Calculations with LDA in FLEUR MaX-R8.1 were carried out for 10 crystals of space group P3m1. The table lists the resulting band gaps. The structures were not relaxed in these runs. They had been relaxed earlier with PBE. The mean atomic mass was not a result of the calculations. It followed from the chemical formula.

```
crystal,mean atomic mass (u),band gap (eV)
Ag5Hg,123.3,0.00
ZnCd3Te2Se2,102.0,0.00
SiGe5,65.2,0.00
HfNbN2,74.9,0.00
NiPtSi,94.0,0.00
AlGaIn2N4,47.8,0.53
Ga3InN4,47.5,0.57
TiSiC2,25.0,1.02
ScBN2,20.9,1.95
ScAl3N4,22.7,2.90
```

Crystals with a higher mean atomic mass generally had a smaller band gap. Against the tendency, ScAl3N4 shows a higher mean atomic mass than ScBN2 (22.7 u vs. 20.9 u), while its band gap is larger (2.90 eV vs. 1.95 eV). Of the entries, 5 contain nitrogen. Their mean band gap was 1.19 eV, against 0.20 eV for the others.